### Calculated ionisation energy, electron affinity, surface energy and minimum direct gap for films that contain germanium

The table below lists ionisation energy, electron affinity, surface energy and minimum direct gap for 10 films that contain germanium. All values were calculated with PBEsol in GPAW.

| crystal | crystal structure | film | ionisation energy (eV) | electron affinity (eV) | surface energy (J/m²) | minimum direct gap (eV) |
|---|---|---|---|---|---|---|
| MgGeAs2(110) | I-42d | 10.6 Å | 5.2 | 4.345 | 0.655 | 0.89 |
| Ge2SnS3(11-20) | P3m1 | 3.8 Å | 4.9 | 3.809 | 0.204 | 1.43 |
| GeSnSeS(11-20) | R3m | 4.0 Å | 4.9 | 3.784 | 0.225 | 1.45 |
| MgGeO3(100) | Pnma | 10.3 Å | 6.4 | 4.280 | 1.474 | 2.16 |
| GeO2(0001) | P3_121 | 17.1 Å | 8.3 | 5.143 | 0.650 | 3.35 |
| SiGeO4(100) | Cmmm | 6.1 Å | 8.2 | 4.932 | 1.018 | 3.28 |
| GeSe2(110) | Pa-3 | 9.6 Å | 4.5 | 4.052 | 0.247 | 0.68 |
| GeSnO4(001) | P2_1/c | 10.2 Å | 7.3 | 6.359 | 1.514 | 0.98 |
| CdGeAsP(11-20) | R3m | 8.1 Å | 4.9 | 4.656 | 0.326 | 0.38 |
| Ge3SnTe2Se2(010) | Cm | 10.3 Å | 4.6 | 4.155 | 0.371 | 0.61 |

Crystals with a higher ionisation energy mostly have a larger minimum direct gap as well. It is a tendency, not a strict rule. Against this, MgGeAs2(110) has a higher ionisation energy than Ge2SnS3(11-20) (5.2 eV against 4.9 eV). Its minimum direct gap, 0.89 eV, is smaller than that of Ge2SnS3(11-20), 1.43 eV. Likewise, GeSnO4(001) and GeSnSeS(11-20) do not follow it. For ionisation energy, GeSnO4(001) comes out at 7.3 eV and GeSnSeS(11-20) at 4.9 eV, so GeSnO4(001) has the higher ionisation energy. For minimum direct gap, GeSnO4(001) gives 0.98 eV and GeSnSeS(11-20) gives 1.45 eV, so the minimum direct gap of GeSnO4(001) is smaller. 4 crystals in the table contain oxygen. Their mean minimum direct gap is 2.44 eV, against 0.91 eV for the others. The largest minimum direct gap belongs to GeO2(0001), with 3.35 eV. The smallest belongs to CdGeAsP(11-20), with 0.38 eV.